# Crystals that contain copper: density of states near the Fermi level, mean nearest-neighbour distance and formation energy

The following table gives the density of states near the Fermi level, mean nearest-neighbour distance and formation energy of 18 crystals that contain copper. The values are results of r2SCAN calculations carried out in VASP 6.6.1.

```
crystal     structure  DOS within 0.2 eV of the Fermi level (states/eV per atom)  mean nearest-neighbour distance (Å)  formation energy (eV/atom)
Cu2AgGe       Heusler                                                      0.227                                2.642                       0.146
Al3Cu3Ru4          Cm                                                      0.859                                2.554                      -0.172
LiNi3Cu3Sn       Amm2                                                      0.480                                2.510                      -0.019
VZnCu2S4          I-4                                                      0.313                                2.270                      -0.744
CoCu        NiAs type                                                      0.518                                2.476                       0.106
TlCuO2          P-4m2                                                      0.675                                2.074                      -0.565
Cu3Pt           Fm-3m                                                      0.296                                2.539                      -0.107
Mg2CuGe         F-43m                                                      0.404                                2.803                       0.117
TaCu6W         P4/mmm                                                      0.524                                2.580                       0.349
Cu5Sn             R32                                                      0.270                                2.606                       0.045
CuAsTe2          R-3m                                                      0.336                                2.814                       0.055
Cu2Ir           P-3m1                                                      0.667                                2.552                       0.054
Al4CuRu          I422                                                      0.461                                2.538                      -0.328
Sr3Cu2O5         Immm                                                      0.225                                2.135                      -2.181
Cu2HgPbTe4      I-42m                                                      0.235                                2.658                      -0.161
Al3NiCu         P-3m1                                                      0.172                                2.407                      -0.450
Cu2AgSn         F-43m                                                      0.208                                2.743                       0.169
Al3Cu4         I4/mmm                                                      0.184                                2.518                      -0.179
```

The formation energy and the mean nearest-neighbour distance broadly go together: crystals whose formation energy is higher mostly have a larger mean nearest-neighbour distance. A departure from this is found for CoCu and Al3Cu3Ru4. Although the formation energy of CoCu is higher (0.106 eV/atom versus -0.172 eV/atom), its mean nearest-neighbour distance is smaller (2.476 Å versus 2.554 Å). Of the crystals in the table, TaCu6W has the highest formation energy, at 0.349 eV/atom, and Sr3Cu2O5 the lowest, at -2.181 eV/atom.